# Computed volume per atom and density of crystals of space group P3m1

Using the unnamed code at the PBEsol level, we obtain the volume per atom and density of 12 crystals of space group P3m1, listed in the table.

\begin{tabular}{lrr}
\hline
crystal & volume per atom (Å³) & density (g/cm³) \\
\hline
TiMo3CN3 & 9.9 & 8.18 \\
HfWN2 & 12.9 & 12.56 \\
Li3Cu3AsP & 13.3 & 4.93 \\
Cu2AgRh & 13.4 & 10.49 \\
Y3Ga2InN6 & 15.3 & 5.48 \\
NbRuMo & 15.4 & 10.44 \\
InFeAsN & 15.5 & 6.95 \\
AlB2Sb2As & 19.6 & 5.19 \\
Al3SbAsN & 20.0 & 4.04 \\
Ga3AlAs4 & 22.7 & 4.90 \\
SiGe2Sn & 24.9 & 4.87 \\
TiSn3O8 & 27.6 & 2.67 \\
\hline
\end{tabular}

Among the crystals, TiSn3O8 reaches the largest volume per atom with 27.6 Å³, while TiMo3CN3 shows the smallest volume per atom with 9.9 Å³. In most cases a higher density comes with a smaller volume per atom. A case that does not fit is the comparison of NbRuMo (density 10.44 g/cm³, volume per atom 15.4 Å³) with Li3Cu3AsP (density 4.93 g/cm³, volume per atom 13.3 Å³), where the higher density is accompanied by a larger volume per atom. Although the atoms of NbRuMo take up more room than those of Li3Cu3AsP, NbRuMo has the higher density. Its mean atomic mass of 96.64 u exceeds the 39.67 u of Li3Cu3AsP enough to outweigh the larger volume, since density equals mean atomic mass over volume per atom. Cu2AgRh and TiMo3CN3 also depart from the tendency. Cu2AgRh has the higher density of the two, at 10.49 g/cm³ against 8.18 g/cm³, yet its volume per atom of 13.4 Å³ is larger than the 9.9 Å³ of TiMo3CN3. Density is mean atomic mass over volume per atom. For Cu2AgRh the volume per atom is larger than for TiMo3CN3, but the mean atomic mass is also larger, 84.47 u against 48.72 u. This heavier mass makes Cu2AgRh the denser crystal. Averaging over the 5 crystals that contain nitrogen, we obtain a volume per atom of 14.7 Å³. The remaining crystals average 19.6 Å³.